Crystals that contain zinc and their formation energy, mean nearest-neighbour distance and band gap

For 9 crystals that contain zinc, the formation energy, mean nearest-neighbour distance and band gap were calculated with PBEsol. The calculations were run in the unnamed plane-wave code, and the results are collected in the table below.

| crystal | structure | formation energy (eV/atom) | mean nearest-neighbour distance (Å) | band gap (eV) |
|---|---|---|---|---|
| ZnBe2CdTeSe3 | Cm | -0.5856 | 2.33 | 1.62 |
| MgZn4SeS4 | R3m | -0.9020 | 2.34 | 1.59 |
| ZnBe2CdTe3Se | Cm | -0.4283 | 2.41 | 1.57 |
| Zn4TeSe2S | I-42m | -0.6243 | 2.40 | 1.30 |
| Zn3Cd2SeS4 | R3m | -0.6975 | 2.38 | 1.14 |
| Lu2Zn17 | R-3m | -0.2134 | 2.57 | 0.00 |
| ZnAgPt2 | P4/mmm | -0.2258 | 2.75 | 0.00 |
| ZnIn2SnO6 | P-6m2 | -1.4558 | 2.04 | 0.00 |
| LaZnAuAs2 | P3m1 | -0.6872 | 2.65 | 0.00 |

The formation energy ranges from -1.4558 eV/atom for ZnIn2SnO6 to -0.2134 eV/atom for Lu2Zn17. The table shows a tendency for the formation energy to grow as the mean nearest-neighbour distance grows. The tendency does not hold for Zn3Cd2SeS4 and ZnBe2CdTeSe3: Zn3Cd2SeS4 has the larger mean nearest-neighbour distance, 2.38 Å against 2.33 Å, but a lower formation energy, -0.6975 eV/atom against -0.5856 eV/atom.